**Computed change in volume per atom, substitution energy, density of states near the Fermi level and distance to the site's neighbours of silver-doped crystals that contain palladium**

The table lists change in volume per atom, substitution energy, density of states near the Fermi level and distance to the site's neighbours for 7 silver-doped crystals that contain palladium. We compute every value with HSE06, running the unnamed code.

```
crystal     crystal structure                      defect  change in volume (%)  substitution energy (eV)  DOS within 0.4 eV of the Fermi level (states/eV per atom)  mean distance to neighbours (Å)
Ti2Pd                  I4/mmm  Ag-doped, cell of 27 atoms                 1.023                      1.72                                                       0.51                            2.782
In3Pd2                  P-3m1  Ag-doped, cell of 30 atoms                 0.867                      1.47                                                       0.22                            2.931
TaPd3                  I4/mmm  Ag-doped, cell of 36 atoms                 0.423                      1.44                                                       0.28                            2.799
Cu3Pd              Cu3Au type  Ag-doped, cell of 32 atoms                 0.575                      0.71                                                       0.21                            2.654
NiCuPd4Sn2               Pmmm  Ag-doped, cell of 32 atoms                 1.822                      0.52                                                       0.33                            2.813
MgPd2Pt5               I4/mmm  Ag-doped, cell of 32 atoms                 0.513                      0.20                                                       0.63                            2.806
CuPd                CsCl type  Ag-doped, cell of 32 atoms                 0.390                      0.17                                                       0.24                            2.632
```

We find no clear link between density of states near the Fermi level and distance to the site's neighbours across this table. Group the 3 crystals that contain copper together, and their mean density of states near the Fermi level comes to 0.26 states/eV per atom. The rest come to 0.41 states/eV per atom. Of all these crystals, Ag-doped Cu3Pd shows the lowest density of states near the Fermi level at 0.21 states/eV per atom, while Ag-doped MgPd2Pt5 reaches 0.63 states/eV per atom, the highest density of states near the Fermi level here. All defects here carry no charge. Their energies refer to atoms exchanged with the pure elements.